### The distance to the site's neighbours and change in volume per atom of point defects in crystals that contain cadmium

Here we turn to 12 point defects in crystals that contain cadmium, whose distance to the site's neighbours and change in volume per atom were calculated with PET-OMat-S. All calculations were made in UPET, and the table below sets out the results.

```
crystal	crystal structure	defect	mean distance to neighbours (Å)	change in volume (%)
CdS	I-4m2	Hg-doped, +2% biaxial strain in the (001) plane, cell of 32 atoms	2.61	0.15
ZnCd2SeS2	P3m1	In-doped, cell of 24 atoms	2.65	2.89
Cd5Te2SeS2	R3m	P-doped, cell of 30 atoms	2.54	0.06
Cd2SeS	P-4m2	6.25% Mn	2.49	-1.07
MgCdS2	P3m1	P-doped, cell of 36 atoms	2.47	0.55
MgCdSeS	Pmm2	N-doped, cell of 32 atoms	2.11	-2.74
CdHgS2	R3m	Ga-doped, cell of 28 atoms	2.34	-1.47
CdO	rock salt	3.7% As	2.60	2.56
CdHgSeS	R3m	14.3% Cu	2.38	-2.69
CdSiP2	I-42d	Ni-doped, cell of 40 atoms	2.27	-2.27
CdTe	zinc blende	Zr-doped, cell of 32 atoms	2.83	0.90
Cd3Se2S	P3m1	8.33% Sb	2.76	1.24
```

A larger change in volume per atom mostly goes together with a larger distance to the site's neighbours in this table, although some crystals depart from this. Compare In-doped ZnCd2SeS2 with Zr-doped CdTe. The change in volume per atom is 2.89 % for In-doped ZnCd2SeS2 and 0.90 % for Zr-doped CdTe, so that of In-doped ZnCd2SeS2 is larger. Even so, the distance to the site's neighbours of In-doped ZnCd2SeS2, 2.65 Å, is smaller than that of Zr-doped CdTe, 2.83 Å. The change in volume per atom spans a range from -2.74 % for N-doped MgCdSeS up to 2.89 % for In-doped ZnCd2SeS2.